This table holds calculated values of Young's modulus, volume per atom and bulk modulus for 7 crystals that contain arsenic. The calculations used PET-OMAD-S and were run in UPET 0.3.1.

| crystal | structure | Young's modulus (GPa) | volume per atom (Å³) | bulk modulus (GPa) |
|---|---|---|---|---|
| AlInSbAs | Pmm2 | 64.32 | 28.45 | 51.92 |
| MgSiAs2 | I-42d | 61.91 | 23.38 | 59.78 |
| AlIn4SbAs3P | P1 | 67.30 | 27.51 | 55.20 |
| Ga4SbAs2P | Pmm2 | 89.79 | 23.29 | 62.10 |
| Al4AsPN2 | P-42m | 165.34 | 15.23 | 115.58 |
| MoAs | I4_1md | 184.00 | 15.87 | 189.39 |
| Cd2SiGeAs4 | I-4 | 74.40 | 24.37 | 61.40 |

The volume per atom spans from 15.23 Å³ for Al4AsPN2 to 28.45 Å³ for AlInSbAs. The volume per atom and the bulk modulus tend to move in opposite directions. Where the volume per atom is larger, the bulk modulus is mostly lower. Compare MoAs and Al4AsPN2: the volume per atom is 15.87 Å³ for MoAs and 15.23 Å³ for Al4AsPN2, while the bulk modulus is 189.39 GPa and 115.58 GPa. Against the tendency, the bulk modulus of MoAs is higher.